# Table of densities of states near the Fermi level for crystals that contain boron

For 8 crystals that contain boron, we worked out the densities of states near the Fermi level. The method was PBEsol, and the program was FLEUR MaX-R8.1. The table shows the values. The structures used here come from an earlier relaxation with LDA. The column with the mean atomic mass needs no calculation. The formula is enough to find it.

| crystal | structure | mean atomic mass (u) | DOS within 0.2 eV of the Fermi level (states/eV per atom) |
|---|---|---|---|
| ScBN2 | R-3m | 20.95 | 0.02 |
| GaBSb2 | P3m1 | 81.01 | 0.10 |
| Ta3SiB2 | P-3m1 | 98.76 | 0.37 |
| Re2B | I4/mcm | 127.74 | 0.42 |
| CoNiB2 | P4/mmm | 34.81 | 0.49 |
| W2B | I4/mcm | 126.16 | 0.57 |
| Mo2B | I4/mcm | 67.57 | 0.68 |
| Co2B | I4/mcm | 42.89 | 1.04 |

There is no clear trend between mean atomic mass and density of states near the Fermi level in this set of crystals. The density of states near the Fermi level is highest for Co2B, at 1.04 states/eV per atom. It is lowest for ScBN2, at 0.02 states/eV per atom.